## Table of formation energies for crystals of space group Cm

I ran PBEsol calculations in VASP 6.6.1 for 11 crystals of space group Cm, and the table gives the formation energies that came out of them. The mean atomic mass is given by the formula and does not depend on the calculations.

| crystal | formation energy (eV/atom) | mean atomic mass (u) |
|---|---|---|
| ZrHfSi2C4 | -0.06 | 46.74 |
| Ga2SbN | -0.02 | 68.80 |
| Ni5Pd2IrSi8 | -0.61 | 57.70 |
| Al3In2Sb2N3 | -0.19 | 59.61 |
| Ba2Sr2CaO5 | -2.75 | 57.00 |
| AlIn6As6P | -0.23 | 85.46 |
| HfTi3O8 | -3.25 | 37.51 |
| ZrHf2Ti3N6 | -1.93 | 56.32 |
| GaIn4Sb2As3 | -0.14 | 99.73 |
| Si3Ge2C | 0.23 | 40.25 |
| YScInN3 | -1.24 | 48.45 |

Of all the crystals here, Si3Ge2C has the highest formation energy (0.23 eV/atom), while HfTi3O8 has the lowest (-3.25 eV/atom). As far as this table goes, the mean atomic mass does not follow the formation energy in any recognisable way. The mean formation energy is -1.75 eV/atom for the 3 crystals that contain hafnium and -0.62 eV/atom for all other crystals here.